Ionisation energy and minimum direct gap for films that contain germanium

Included here are 12 films that contain germanium, each with its ionisation energy and minimum direct gap. The calculations were carried out in GPAW at the r2SCAN level. The crystal structures had been relaxed beforehand with PBEsol, not with the method used for these calculations.

| crystal | crystal structure | film | ionisation energy (eV) | minimum direct gap (eV) |
|---|---|---|---|---|
| SiGe2C(11-20) | P3m1 | 7.1 Å | 4.586 | 0.31 |
| Ge5Sn(010) | Imm2 | 18.5 Å, H-capped | 4.286 | 0.54 |
| SiGe3Sn2(100) | Imm2 | 8.3 Å, H-capped | 4.543 | 0.70 |
| Si2Ge5C(11-20) | P3m1 | 3.8 Å | 5.155 | 0.76 |
| Si2GeC(100) | Pmn2_1 | 10.1 Å | 5.069 | 0.83 |
| Si5Ge(010) | Imm2 | 17.4 Å, H-capped | 4.675 | 1.03 |
| SiGe3(100) | P-4m2 | 13.9 Å, H-capped | 4.511 | 1.08 |
| Si3Ge(010) | Imm2 | 6.4 Å, H-capped | 4.800 | 1.32 |
| GeSnO4(010) | Cmmm | 9.8 Å | 7.479 | 1.46 |
| BeGeAs2(11-20) | R3m | 3.8 Å | 5.558 | 1.54 |
| SiGeSn2(11-20) | R3m | 4.3 Å, H-capped | 5.070 | 2.19 |
| GeO2(100) | rutile | 11.1 Å | 8.827 | 2.67 |

Across the set, minimum direct gap ranges from 0.31 eV for SiGe2C(11-20) to 2.67 eV for GeO2(100). Sorting the table by ionisation energy shows that the minimum direct gap is mostly larger where the ionisation energy is higher, though not in every case. Si2Ge5C(11-20) and SiGe3(100) go against this tendency. The ionisation energy of Si2Ge5C(11-20) is higher (5.155 eV compared with 4.511 eV), but its minimum direct gap, at 0.76 eV, is smaller than the 1.08 eV of SiGe3(100). A further case is GeSnO4(010), whose ionisation energy (7.479 eV) is higher than that of SiGeSn2(11-20) (5.070 eV) but whose minimum direct gap (1.46 eV) is smaller than that of SiGeSn2(11-20) (2.19 eV). Si2GeC(100) and SiGeSn2(11-20) have nearly the same ionisation energy (5.069 eV and 5.070 eV) but clearly different values of minimum direct gap (0.83 eV and 2.19 eV). Averaged over the 3 entries that contain carbon, the minimum direct gap is 0.63 eV, compared with 1.39 eV for the rest.